Table of band gap and electron affinity for films with (110) faces

The values in the table are computed ones: the band gap and electron affinity of 12 films with (110) faces, from r2SCAN+D3(BJ) runs in GPAW. Before these calculations, the structures had already been relaxed with PBEsol.

| crystal | crystal structure | film | band gap (eV) | electron affinity (eV) |
|---|---|---|---|---|
| NaCl(110) | rock salt | 5.9 Å | 4.9 | 1.49 |
| CsBr(110) | CsCl type | 12.0 Å | 4.8 | 0.69 |
| LiI(110) | – | 10 Å, Li at the surface | 4.3 | 1.68 |
| AlP(110) | zinc blende | 3.9 Å | 2.6 | 3.70 |
| SiC(110) | zinc blende | 9.2 Å, H-capped | 2.4 | 2.89 |
| GaAgTe2(110) | I-42d | 4.5 Å | 2.1 | 3.66 |
| Cd2SeS(110) | – | 9 Å, S at the surface | 1.8 | 4.29 |
| CdSe(110) | – | 9 Å, Se at the surface | 1.8 | 4.19 |
| CuCl(110) | zinc blende | 7.5 Å | 1.8 | 3.65 |
| Cd2TeSe(110) | – | 9 Å, Te at the surface | 1.6 | 3.81 |
| BP(110) | zinc blende | 6.4 Å | 0.9 | 5.10 |
| InN(110) | zinc blende | 7.1 Å | 0.8 | 4.65 |

The electron affinity spans the range from 0.69 eV for CsBr(110) to 5.10 eV for BP(110). Crystals with a larger band gap tend to have a smaller electron affinity, though this is not a strict rule. Compare AlP(110) with CuCl(110). Although AlP(110) has a larger band gap (2.6 eV versus 1.8 eV), its electron affinity is larger (3.70 eV versus 3.65 eV).